**Band gap and mean nearest-neighbour distance of crystals that contain lutetium**

Here you will find calculated values of the band gap and mean nearest-neighbour distance for 13 crystals that contain lutetium. The calculations were done with PBE in GPAW.

```
crystal	band gap (eV)	mean nearest-neighbour distance (Å)
LaLuSn6 (P4/mmm)	0.0	3.3090
LuInAg2 (Heusler)	0.0	2.9997
LuGaPb (Imma)	0.0	2.9154
Lu2InNi2 (P4/mbm)	0.0	2.7014
LuSi2 (P6/mmm)	0.0	2.5863
LuOs3B2 (P6/mmm)	0.0	2.3325
LuOF (R-3m)	5.0	2.2950
LaLuO3 (P2_1/m)	4.0	2.2598
LuYO3 (I4/mcm)	2.1	2.1976
La2LuAlO6 (P4/mmm)	1.4	2.1197
LuNbO4 (P-4m2)	1.5	2.0709
LaLuMgO4 (I4mm)	3.0	2.0641
LuTaO4 (P2/c)	4.3	1.9873
```

The mean nearest-neighbour distance and the band gap tend to run in opposite directions here: a larger mean nearest-neighbour distance usually comes with a smaller band gap. Compare LuOF with LuNbO4. Although LuOF has the larger mean nearest-neighbour distance (2.2950 Å, against 2.0709 Å for LuNbO4), its band gap of 5.0 eV is larger than the 1.5 eV of LuNbO4. Likewise, LaLuO3 has a larger mean nearest-neighbour distance than La2LuAlO6 (2.2598 Å and 2.1197 Å), yet the band gap of LaLuO3 (4.0 eV) is larger than the band gap of La2LuAlO6 (1.4 eV).